Here we compare volume per atom, formation energy and density for 7 crystals that contain aluminium. The values come from calculations with PBE, run in VASP 6.6.1. The formula fixes the mean atomic mass. It is not an output of the calculations. PBE usually gives volumes slightly larger than measured. Densities are therefore slightly too low.

```
crystal,structure,volume per atom (Å³),formation energy (eV/atom),density (g/cm³),mean atomic mass (u)
Al2Ga3BiAs4,R3m,25.45,-0.28,5.036,77
AlSb5P6,Pm,23.45,0.04,4.847,68
AlGa5Sb2As4,P1,25.69,-0.28,4.949,77
AlGa4InN6,Cm,12.21,-0.51,5.722,42
GaAlAs2,F-43m,23.64,-0.42,4.329,62
Al13Co2Pb,Amm2,16.53,0.07,4.243,42
Al2BiAs,P-4m2,28.02,-0.15,5.005,84
```

Crystals with a larger volume per atom mostly have a higher mean atomic mass as well. The trend is not strict. Take GaAlAs2 and AlSb5P6. GaAlAs2 has the larger volume per atom, 23.64 Å³ against 23.45 Å³. But its mean atomic mass is lower, 62 u against 68 u.